Below are 7 crystals of space group P4mm. For each, the mean nearest-neighbour distance, net spin moment per atom and formation energy were calculated. The calculations used rev-vdW-DF2 in VASP.

\begin{tabular}{lrrr}
\hline
crystal & mean nearest-neighbour distance (Å) & net moment per atom (μB) & formation energy (eV/atom) \\
\hline
Fe2PCl & 2.31 & 1.06 & -0.14 \\
Mn2TeSe & 2.42 & 0.72 & -0.17 \\
Cr2SiPbO6 & 1.90 & 0.40 & -1.62 \\
CdCu2Sn3O6 & 2.11 & 0.02 & -1.03 \\
CuGe2Sn3O6 & 2.12 & 0.01 & -1.20 \\
ScFeO3 & 1.94 & 0.00 & -2.29 \\
Mn2BiCl & 2.51 & 0.00 & 0.03 \\
\hline
\end{tabular}

For Mn2BiCl, the formation energy is 0.03 eV/atom. No other crystal here reaches that. At the other end stands ScFeO3, with −2.29 eV/atom. Crystals with a larger mean nearest-neighbour distance mostly have a higher formation energy as well. Check Mn2TeSe and Fe2PCl for yourself. Mn2TeSe has the larger mean nearest-neighbour distance (2.42 Å, against 2.31 Å for Fe2PCl), yet its formation energy (−0.17 eV/atom) is lower than that of Fe2PCl (−0.14 eV/atom).

Whether all of these crystals can be made is not shown by such calculations. Some have never been more than hypothetical.